### Computed volume per atom and formation energy for a set of crystals that contain sulfur

Listed in the table are the volume per atom and formation energy of 7 crystals that contain sulfur, computed with PBEsol using the unnamed code. The mean atomic mass, by contrast, is not a result of the calculations. It can be found from the formula.

```
crystal	structure	volume per atom (Å³)	mean atomic mass (u)	formation energy (eV/atom)
Pd4S	P-42_1c	14.4	91.55	-0.239
TaAgS3	Cmcm	17.9	77.00	-0.756
NaCr2S4	P2/m	19.2	36.46	-0.805
Ga2FeS4	P-42m	20.1	46.22	-0.567
Zn6Te3Se2S	P31m	24.5	80.42	-0.515
Tl4SeS3	Fmm2	25.9	124.08	-0.227
Ca3GeS	Pm-3m	27.9	44.98	-0.977
```

The formation energy is highest for Tl4SeS3 (-0.227 eV/atom) and lowest for Ca3GeS (-0.977 eV/atom). A higher mean atomic mass and a higher formation energy tend to go together in these crystals, even if not every crystal fits the pattern. TaAgS3 and Ga2FeS4 are an example that does not fit. Although the mean atomic mass of TaAgS3 is higher (77.00 u, versus 46.22 u for Ga2FeS4), its formation energy is lower (-0.756 eV/atom, versus -0.567 eV/atom).